Table 1 gives calculated values of net spin moments per atom for 11 crystals that contain manganese. The calculations used HSE06 and were run in VASP 6.6.1. All calculations start from structures that had been relaxed with rev-vdW-DF2. Unlike the other columns, the mean atomic mass comes from the formula alone.

| crystal | structure | net moment per atom (μB) | mean atomic mass (u) |
|---|---|---|---|
| MnH2O2 | P-3m1 | 1.000 | 17.79 |
| MnCrP2S6 | C2 | 0.803 | 36.12 |
| MnPSe3 | C2/m | 0.000 | 64.56 |
| MnBiS3 | C2/m | 0.000 | 72.02 |
| MnNiI2Cl2 | Cm | 1.167 | 73.06 |
| BaMnAsCl | Cm | 0.000 | 75.66 |
| MnPTe3 | C2/m | 0.011 | 93.74 |
| MnBiSe3 | C2/m | 0.000 | 100.17 |
| MnI2 | CdI2 type | 1.667 | 102.91 |
| MnTe2 | Pa-3 | 1.180 | 103.38 |
| MnSbTe3 | C2/m | 0.000 | 111.90 |

The table shows no clear relation between the mean atomic mass and the net spin moment per atom. A similar mean atomic mass does not imply a similar net spin moment per atom. MnBiS3 and MnNiI2Cl2 have mean atomic masses of 72.02 u and 73.06 u but net spin moments per atom of 0.000 μB and 1.167 μB.